Calculated in-plane Young's modulus and effective hole mass for single layers

The table lists in-plane Young's modulus and effective hole mass for 9 single layers. We compute every value with PBE, running GPAW.

```
crystal    in-plane Young's modulus (N/m)  hole mass (mₑ)
AuCl                                    6            0.57
MgSnS2                                 34            1.51
InS                                    54            0.57
ScSbTe2Se                              56            0.41
SnSe2                                  56            0.36
PtSnSe4                                64            0.44
HfSeS                                  72            0.21
Sb2S3                                  72            0.44
B2PN                                  175            0.31
```

If we scan the in-plane Young's modulus column, B2PN comes out on top and AuCl ends up at the bottom. When the in-plane Young's modulus goes up, the effective hole mass mostly goes down. Compare Sb2S3 with SnSe2. With 72 N/m against 56 N/m, Sb2S3 has the higher in-plane Young's modulus, yet its effective hole mass of 0.44 mₑ comes out larger than the 0.36 mₑ we find for SnSe2.